**Worked example: distance to the site's neighbours, maximum gap near the Fermi level and change in volume per atom of point defects in crystals that contain phosphorus**

The following table contains calculated values of distance to the site's neighbours, maximum gap near the Fermi level and change in volume per atom for 13 point defects in crystals that contain phosphorus. The calculations were carried out in Quantum ESPRESSO 7.5 with PBEsol.

| crystal | crystal structure | defect | mean distance to neighbours (Å) | max. gap near the Fermi level (eV) | change in volume (%) |
|---|---|---|---|---|---|
| AlBPN | P3m1 | Ge-doped, cell of 36 atoms | 1.94 | 1.08 | 2.9 |
| BaPS3 | P2_1/c | 12.5% Ge | 2.25 | 2.55 | 0.9 |
| Ga4AsP3 | P-43m | Sb-doped, cell of 32 atoms | 2.56 | 0.94 | 1.5 |
| Al2GaIn4P7 | R3m | 25% Zn | 2.38 | 0.39 | -3.8 |
| AlP | zinc blende | Mg-doped, cell of 32 atoms | 2.49 | 1.44 | 1.0 |
| PdP2 | C2/c | 6.25% Si | 2.31 | 0.22 | -0.1 |
| GaInAsP | Pmm2 | C-doped, cell of 32 atoms | 2.11 | 0.23 | -3.0 |
| K4ZnAsP | R3m | Ba-doped, cell of 28 atoms | 3.68 | 0.85 | 0.0 |
| PtP2 | Pa-3 | Ni-doped, cell of 24 atoms | 2.30 | 0.47 | -1.6 |
| Al2AsP | R3m | 25% Ge, −1.2% biaxial strain in the (0001) plane | 2.44 | 0.52 | 1.3 |
| GaP | zinc blende | 12.5% Ge | 2.40 | 0.92 | 1.6 |
| AlGaAsP | Fmm2 | 25% Ni | 2.24 | 0.64 | -3.0 |
| AlInSbP | R3m | 25% Be | 2.38 | 0.24 | -3.7 |

When the crystals are compared in pairs, the one with the larger maximum gap near the Fermi level usually also has the larger change in volume per atom. Not all crystals follow the trend, as BaPS3 with 12.5% Ge and GaP with 12.5% Ge show. The maximum gap near the Fermi level is larger for BaPS3 with 12.5% Ge (2.55 eV versus 0.92 eV), but the change in volume per atom of BaPS3 with 12.5% Ge, 0.9 %, is smaller than that of GaP with 12.5% Ge, 1.6 %. The smallest change in volume per atom in this set, -3.8 %, belongs to Al2GaIn4P7 with 25% Zn, and the largest change in volume per atom, 2.9 %, belongs to Ge-doped AlBPN.